## Crystals that contain copper: density and maximum atomic spin moment

The calculations used WC in SIESTA and cover 17 crystals that contain copper. For each, the table gives the density and maximum atomic spin moment.

| crystal | structure | density (g/cm³) | max. spin moment of an atom (μB) |
|---|---|---|---|
| NiCu2Ru | P4/mmm | 10.074 | 0.70 |
| NiCu2Ag | R-3m | 9.729 | 0.00 |
| NiCu | P4/mmm | 9.396 | 0.57 |
| NiCu | P4/nmm | 9.385 | 0.39 |
| CoCu | C2 | 9.326 | 1.64 |
| CoCu3 | Imm2 | 9.320 | 1.38 |
| CoCu | WC type | 9.292 | 1.56 |
| FeCu | P4/mmm | 8.710 | 2.51 |
| Cu2Ru | antifluorite | 8.390 | 1.24 |
| AlNiCu2Ag | Pm | 8.102 | 0.21 |
| Zn4CdCuO6 | R3 | 6.035 | 0.54 |
| V2CuSe4 | spinel | 5.714 | 1.83 |
| Cu2F3 | R-3c | 5.273 | 0.40 |
| Mg2ZnCuO4 | R3m | 5.255 | 0.57 |
| CoCu2SnS4 | Fmm2 | 4.725 | 1.95 |
| FeCu2SnS4 | Fmm2 | 4.586 | 3.19 |
| CuSO4 | F-43m | 2.168 | 0.54 |

In this table, the density and the maximum atomic spin moment show no clear relation. A mean maximum atomic spin moment of 0.37 μB is found for the 5 crystals that contain nickel, while the other crystals average 1.45 μB. Across the table, the maximum atomic spin moment spans from 0.00 μB for NiCu2Ag up to 3.19 μB for FeCu2SnS4.